This table covers 8 antimony-doped crystals. The change in volume per atom and distance to the site's neighbours shown for each were computed with SevenNet-l3i5, and the runs were done in SevenNet.

| crystal | crystal structure | defect | change in volume (%) | mean distance to neighbours (Å) |
|---|---|---|---|---|
| CoNi3Si2 | Pmc2_1 | Sb-doped, cell of 24 atoms | 3.850 | 2.5280 |
| Si2Sn | Cm | Sb-doped, cell of 36 atoms | 0.036 | 2.6825 |
| Si4GeC5 | R3m | Sb-doped, cell of 40 atoms | 2.317 | 2.0872 |
| SiGe | P-6m2 | Sb-doped, +0.8% biaxial strain in the (0001) plane, cell of 36 atoms | 0.658 | 2.6029 |
| Hf3N4 | I-43d | Sb-doped, cell of 28 atoms | 2.045 | 2.3923 |
| Ge3N4 | P6_3/m | Sb-doped, cell of 28 atoms | 2.791 | 2.0235 |
| Si2GeSn | P3m1 | Sb-doped, cell of 36 atoms | 0.048 | 2.6234 |
| NbO2 | I4_1/a | Sb-doped, cell of 24 atoms | 2.714 | 2.2103 |

As a rule, the distance to the site's neighbours is smaller where the change in volume per atom is larger, with some exceptions. Compare Sb-doped CoNi3Si2 and Sb-doped Si4GeC5. The change in volume per atom is larger for Sb-doped CoNi3Si2 (3.850 % against 2.317 %), but the distance to the site's neighbours of Sb-doped CoNi3Si2 is larger (2.5280 Å against 2.0872 Å), contrary to the trend. The change in volume per atom is largest for Sb-doped CoNi3Si2, with 3.850 %, and smallest for Sb-doped Si2Sn, with 0.036 %.